# Survey of mean nearest-neighbour distance, density of states near the Fermi level, surface energy and work function in films that contain tin

We ran PBEsol calculations in VASP for 17 films that contain tin. The table gives the resulting mean nearest-neighbour distance, density of states near the Fermi level, surface energy and work function for each of them.

```
crystal,crystal structure,film,mean nearest-neighbour distance (Å),DOS within 0.2 eV of the Fermi level (states/eV per atom),surface energy (J/m²),work function (eV)
VSnO4(100),Cmmm,9.7 Å,1.91,0.20,1.196,6.725
LiAg2Sn(110),Heusler,9.3 Å,2.77,0.28,0.728,4.185
CuAg2Sn(100),Pmn2_1,6.9 Å,2.78,0.34,0.850,4.554
CuSnO2(100),P4/nmm,5.7 Å,2.02,0.40,0.549,4.787
AuSn(10-10),NiAs type,15.0 Å,2.79,0.42,0.691,4.253
SnGeSiC(11-20),R3m,5.6 Å,2.05,0.44,1.241,4.833
Si2GeSn(010),Cm,5.1 Å,2.54,0.47,0.548,4.211
CaSn(010),Cmcm,17.2 Å,3.08,0.48,0.456,2.601
Mg2ZnNiSn2(11-20),R3m,6.5 Å,2.60,0.50,0.991,4.164
PdSn4(001),Ccce,9.6 Å,2.69,0.50,0.813,4.440
NiAuPdSn(11-20),P3m1,8.0 Å,2.50,0.57,1.183,4.731
RuSn2(101),I4/mcm,10.6 Å,2.70,0.58,1.129,4.486
In5Sn(010),C2/m,3.4 Å,3.01,0.58,0.518,4.096
HgPtSn(110),half-Heusler,4.5 Å,2.72,0.65,0.825,4.556
CoSn2(101),I4/mcm,8.2 Å,2.58,0.70,0.932,4.368
FeRu2Sn(110),Heusler,8.7 Å,2.56,1.04,2.056,4.665
Ti3Sn(001),Cmcm,4.7 Å,2.70,1.92,1.711,4.319
```

On the whole, the mean nearest-neighbour distance and the work function run against each other: where the mean nearest-neighbour distance is larger, the work function tends to be smaller. Not every crystal fits, though. HgPtSn(110) has a mean nearest-neighbour distance of 2.72 Å against 2.54 Å for Si2GeSn(010), but its work function, at 4.556 eV, is larger than the 4.211 eV of Si2GeSn(010). The largest mean nearest-neighbour distance belongs to CaSn(010) and the smallest mean nearest-neighbour distance to VSnO4(100), with 3.08 Å and 1.91 Å respectively.